**The Poisson's ratio, density, volume per atom and shear modulus of crystals of space group I-4 from calculation**

The table below lists the Poisson's ratio, density, volume per atom and shear modulus of 11 crystals of space group I-4, all calculated with SevenNet-0 in SevenNet 0.13.0.

```
crystal    Poisson's ratio  density (g/cm³)  volume per atom (Å³)  shear modulus (GPa)
MgGa2Te4            0.2976              4.8                 33.19                10.22
ZnAgSbO4            0.3563              5.0                 17.11                13.45
ZnAgAsO4            0.3375              4.8                 15.58                16.88
ZnAgPO4             0.3426              4.4                 14.32                17.93
In5As4P             0.3170              5.2                 28.85                18.37
Ca2WTeO8            0.3638              5.3                 13.66                20.67
HfZn4SiO8           0.3835              5.5                 12.96                28.44
BaSrCuWO6           0.3340              7.0                 13.58                41.99
SiGeSn2O8           0.3888              6.2                 10.47                43.19
Zr2TiSiO8           0.3879              5.0                 10.60                47.81
ZrHfGe2O8           0.3306              7.0                 10.68                79.62
```

Crystals with a higher Poisson's ratio tend to have a smaller volume per atom, although the trend is not strict. Look at ZnAgSbO4 and ZrHfGe2O8 to see that the rule is not strict: ZnAgSbO4 has a higher Poisson's ratio (0.3563 against 0.3306), but a larger volume per atom (17.11 Å³ against 10.68 Å³). Another exception is found with ZnAgPO4 and BaSrCuWO6. ZnAgPO4 has the higher Poisson's ratio of the two (0.3426 against 0.3340), yet its volume per atom is larger than that of BaSrCuWO6 (14.32 Å³ against 13.58 Å³). For ZnAgPO4 0.3426, ZnAgAsO4 0.3375, ZnAgSbO4 0.3563, where one element is replaced by the next one down the same group, the Poisson's ratio changes direction along the way. At one end of the range is SiGeSn2O8, whose Poisson's ratio is highest in the table at 0.3888, and at the other end is MgGa2Te4, whose Poisson's ratio is lowest, at 0.2976.